**Computed Debye temperature and mean nearest-neighbour distance of crystals that contain caesium**

The table covers 19 crystals that contain caesium. Their Debye temperature and mean nearest-neighbour distance were not measured but calculated, using PET-OMAD-S as implemented in UPET. Unlike the other columns, the mean atomic mass came directly from the formula of each crystal.

\begin{tabular}{lrrrr}
\hline
crystal & structure & mean atomic mass (u) & elastic Debye temperature (K) & mean nearest-neighbour distance (Å) \\
\hline
Cs3NaI4 & Pm-3m & 116 & 99 & 3.72 \\
CsRb3I4 & Pm-3m & 112 & 99 & 3.70 \\
CsBr & rock salt & 106 & 111 & 3.59 \\
Cs2BrCl & P-3m1 & 95 & 119 & 3.51 \\
CsKBr2 & P4/mmm & 83 & 132 & 3.47 \\
CsNa3I4 & Pm-3m & 89 & 128 & 3.45 \\
CsKIBr & P4mm & 95 & 120 & 3.43 \\
CsRb2Cl3 & P-3m1 & 68 & 177 & 3.38 \\
CsK3I2Cl2 & I4/mmm & 72 & 145 & 3.37 \\
Cs3RbH4 & Pm-3m & 61 & 155 & 3.09 \\
Cs3KH4 & Pm-3m & 55 & 169 & 3.06 \\
Cs4HgP2 & R-3m & 113 & 113 & 3.05 \\
Cs2CdPbBr6 & P4/mmm & 106 & 139 & 3.00 \\
Cs2Ag2Br3Cl3 & Fmm2 & 83 & 155 & 2.71 \\
Cs3KPd2Cl8 & Fmmm & 67 & 150 & 2.61 \\
CsKPdCl4 & Imma & 60 & 158 & 2.58 \\
Cs2NaYF6 & Fm-3m & 49 & 260 & 2.39 \\
Cs2NaInF6 & Fm-3m & 52 & 259 & 2.33 \\
Cs3RbPd2C4 & Cm & 75 & 180 & 2.19 \\
\hline
\end{tabular}

A higher mean atomic mass tended to go with a lower Debye temperature in this table. Not every pair followed it. Cs3RbPd2C4 had a higher mean atomic mass than Cs3RbH4 (75 u against 61 u), but a Debye temperature of 180 K, which was higher than the 155 K of Cs3RbH4. The mean Debye temperature was 186 K for the 4 crystals that contain sodium and 141 K for the rest.